Listed here are the mean nearest-neighbour distance and work function of 10 films that contain silicon. All values were obtained from PBE calculations run in Quantum ESPRESSO 7.5.

\begin{tabular}{lrrrr}
\hline
crystal & crystal structure & film & mean nearest-neighbour distance (Å) & work function (eV) \\
\hline
Pt2SiGe(010) & P2\_1/m & 7.4 Å & 2.41 & 4.70 \\
TiVSi4(110) & F222 & 6.1 Å & 2.46 & 4.22 \\
Co2CuSi3(111) & – & 12 Å, Cu at the surface & 2.29 & 4.47 \\
ZrHfSi2(010) & P2\_1/m & 5.7 Å & 2.55 & 3.76 \\
CoSi2(110) & fluorite & 9.5 Å & 2.31 & 4.84 \\
ZrTiSi4(010) & P2\_1/m & 5.4 Å & 2.51 & 4.30 \\
LaAu2Si2(100) & I4/mmm & 4.4 Å & 2.65 & 4.10 \\
WSi2(001) & I4/mmm & 3.9 Å & 2.53 & 4.52 \\
SrSi2(110) & I4\_1/amd & 4.7 Å & 2.62 & 2.95 \\
Ti2SiGe(010) & C2/m & 5.5 Å & 2.64 & 4.09 \\
\hline
\end{tabular}

The smallest work function is obtained for SrSi2(110) (2.95 eV) and the largest work function for CoSi2(110) (4.84 eV). Work function and mean nearest-neighbour distance run roughly against each other: the crystals with a larger work function mostly have a smaller mean nearest-neighbour distance. A counterexample is given by Pt2SiGe(010) and Co2CuSi3(111). Although Pt2SiGe(010) has the larger work function (4.70 eV against 4.47 eV), a larger mean nearest-neighbour distance is obtained for it (2.41 Å against 2.29 Å).